Calculations with G0W0@PBE in VASP 6.6.1 yield the band gaps of the 15 crystals that contain strontium in the table. Before these calculations, the structures were relaxed with PBE. No calculation is needed for the mean atomic mass, which follows from the formula.

| crystal | structure | mean atomic mass (u) | band gap (eV) |
|---|---|---|---|
| Sr3SbN | Pm-3m | 79.7 | 0.6 |
| SrCaSi | Pnma | 51.9 | 0.9 |
| SrCaSnPbO6 | Cm | 55.0 | 1.7 |
| Sr2FeH6 | Fm-3m | 26.3 | 2.4 |
| SrMgTaAlO6 | F-43m | 41.6 | 3.2 |
| SrTiO3 | Amm2 | 36.7 | 3.5 |
| BaSrO2 | P4/mmm | 64.2 | 3.5 |
| SrLi2Ta2O7 | I4/mmm | 47.9 | 3.6 |
| SrMgBr4 | P4/mmm | 71.9 | 3.8 |
| SrTi2PbO6 | Pmm2 | 48.7 | 4.0 |
| Sr2SnO4 | I4/mmm | 51.1 | 4.2 |
| RbSrLaTeO6 | F-43m | 53.6 | 5.1 |
| SrHfAl2O6 | Imm2 | 41.6 | 6.0 |
| SrBr2 | fluorite | 82.5 | 6.2 |
| SrCl2 | fluorite | 52.8 | 7.5 |

At the extremes of band gap stand SrCl2 with 7.5 eV and Sr3SbN with 0.6 eV. In this table, the mean atomic mass and the band gap show no clear connection. The mean atomic mass hardly separates SrCaSi from Sr2SnO4, at 51.9 u and 51.1 u, while the band gap does, at 0.9 eV and 4.2 eV.